The table below gives the mean nearest-neighbour distance and minimum direct gap of 7 crystals of space group P6_3/mmc that contain phosphorus, calculated with r2SCAN in VASP.

```
crystal	mean nearest-neighbour distance (Å)	minimum direct gap (eV)
KZnP	2.715	1.353
NaBeP	2.428	2.316
CaGa2P2	2.523	1.278
SrGa2P2	2.570	0.840
SrAl2P2	2.570	1.715
K3P	3.299	0.703
Na3P	2.870	1.014
```

Taken as a whole, the table suggests that a smaller minimum direct gap usually accompanies a larger mean nearest-neighbour distance. An exception is KZnP compared with SrGa2P2: although the mean nearest-neighbour distance of KZnP is larger (2.715 Å against 2.570 Å), its minimum direct gap is larger (1.353 eV against 0.840 eV). The largest mean nearest-neighbour distance in the table belongs to K3P (3.299 Å). The smallest mean nearest-neighbour distance belongs to NaBeP (2.428 Å).